Below are 8 point defects in crystals that contain scandium with their substitution energy and distance to the site's neighbours. The values come from PET-MAD-S 1.6+D3(BJ) calculations run in UPET 0.3.1.

| crystal | crystal structure | defect | substitution energy (eV) | mean distance to neighbours (Å) |
|---|---|---|---|---|
| ScAlN2 | R-3m | Si-doped, cell of 28 atoms | 1.605 | 1.985 |
| ScAl3C3 | P6_3/mmc | Pb-doped, cell of 56 atoms | 4.051 | 2.232 |
| Sc2Ga3InN6 | Pm | Al-doped, cell of 24 atoms | -2.219 | 2.096 |
| Sc3AlN4 | R-3m | Ti-doped, cell of 32 atoms | 0.489 | 2.130 |
| Sc3Zn2InO8 | Cm | Zr-doped, cell of 28 atoms | 0.978 | 2.017 |
| YScPt2Bi2 | P-4m2 | Sn-doped, cell of 24 atoms | -0.300 | 2.717 |
| Y2ScInN4 | R3m | Ti-doped, cell of 32 atoms | -3.281 | 2.197 |
| Y2ScGaN4 | R-3m | Al-doped, cell of 32 atoms | 1.860 | 2.193 |

Knowing the distance to the site's neighbours of a crystal here says little about its substitution energy. The 3 crystals that contain indium have a mean substitution energy of -1.507 eV. For the others, the mean is 1.541 eV. All defects here are neutral, and their energies refer to exchange of atoms with the pure elements.